Computed distance to the site's neighbours and change in volume per atom of selected point defects in crystals that contain oxygen

The following distance to the site's neighbours and change in volume per atom of 9 point defects in crystals that contain oxygen come from calculations I ran in the unnamed code with rVV10.

```
crystal     crystal structure                                           defect  mean distance to neighbours (Å)  change in volume (%)
CrO3                     Ama2                        F-doped, cell of 32 atoms                             1.89                   0.0
MgZn2Hg3O6               P3m1                       Ga-doped, cell of 36 atoms                             1.92                  -0.1
CuSiO3                   Pmma                                           25% Sn                             1.97                   3.3
Re3WO12                  Pmm2                                          4.17% N                             1.70                   0.0
FeClO                    P2/c                       Se-doped, cell of 36 atoms                             2.34                  -0.1
Bi2S2O                 P4/nmm                                           25% Sb                             2.31                  -1.7
VClO                     Pmmn  25% Se, +1.5% biaxial strain in the (001) plane                             2.36                   1.9
HgO                      Pnma                                         12.5% Bi                             2.30                  -2.1
MnFeH4O4                 P2/m                       Al-doped, cell of 40 atoms                             1.94                  -2.0
```

I see no clear relation between distance to the site's neighbours and change in volume per atom in this table. I find the largest value of change in volume per atom for CuSiO3 with 25% Sn, 3.3 %, and the smallest for HgO with 12.5% Bi, -2.1 %.